## Calculated mean nearest-neighbour distance and elastic constant C12 of crystals of three elements

The table below gives mean nearest-neighbour distance and elastic constant C12 for 11 crystals of three elements. All values were obtained from PET-MAD-S 1.6+D3(BJ) calculations carried out in UPET.

\begin{tabular}{lrr}
\hline
crystal & mean nearest-neighbour distance (Å) & C12 (GPa) \\
\hline
Bi3SbSe6 (R3m) & 2.8721 & 22.06 \\
Y2TeSe2 (I-4m2) & 2.8037 & 32.10 \\
Ga3InSe4 (P3m1) & 2.4994 & 25.94 \\
Ga2TeSe (R3m) & 2.4975 & 20.95 \\
GaInS2 (P6\_3mc) & 2.4316 & 30.98 \\
Ga2SeS (P6\_3mc) & 2.3933 & 31.00 \\
Zn3CdS4 (P3m1) & 2.3440 & 55.28 \\
In2CS (P3m1) & 2.2679 & 54.73 \\
Zn3BeS4 (P3m1) & 2.2347 & 59.36 \\
Sc2GaN3 (P-3m1) & 2.1789 & 138.39 \\
LuSc3N4 (P-43m) & 2.1149 & 122.12 \\
\hline
\end{tabular}

In general, the mean nearest-neighbour distance is smaller where the elastic constant C12 is higher, with some exceptions. An example that departs from the trend is Y2TeSe2. Its elastic constant C12 of 32.10 GPa lies above the 20.95 GPa of Ga2TeSe, yet its mean nearest-neighbour distance is larger: 2.8037 Å against 2.4975 Å. The values of the mean nearest-neighbour distance span a range between LuSc3N4, at 2.1149 Å, and Bi3SbSe6, at 2.8721 Å.